Below you will find 10 crystals of space group P4/mmm. Their maximum zone-centre phonon frequency without LO shift, mean nearest-neighbour distance and minimum optical phonon frequency were calculated with r2SCAN, and VASP was the program used.

```
crystal    max. phonon at Γ, no LO shift (cm⁻¹)  mean nearest-neighbour distance (Å)  min. optical phonon at Γ (cm⁻¹)
Ge2TeSe                                   90.25                                2.904                             -128
BaPd2Sb2                                 184.23                                2.897                               47
CdSnS2                                   191.49                                2.806                               41
Al2Pt                                    335.80                                2.571                              144
TiAlCo2                                  402.57                                2.517                              201
NiRuSi2                                  454.92                                2.455                              124
CsBe4P3                                  616.34                                2.364                               76
ZrNbCN                                   574.96                                2.261                              197
HfNbCN                                   568.36                                2.234                              171
Ba2TiNbO6                                651.56                                2.192                              102
```

The largest mean nearest-neighbour distance belongs to Ge2TeSe, at 2.904 Å. At the other end sits Ba2TiNbO6, whose mean nearest-neighbour distance of 2.192 Å is the smallest in the table. One trend stands out: when the maximum zone-centre phonon frequency without LO shift is higher, the mean nearest-neighbour distance is in most cases smaller. Exceptions do occur, such as CsBe4P3 compared with HfNbCN. With 616.34 cm⁻¹ against 568.36 cm⁻¹, CsBe4P3 has the higher maximum zone-centre phonon frequency without LO shift, but its mean nearest-neighbour distance (2.364 Å) is larger than that of HfNbCN (2.234 Å).

Some phonon frequencies in a table like this one can be negative. By convention these stand for imaginary frequencies, which show that the structure is not stable in this form.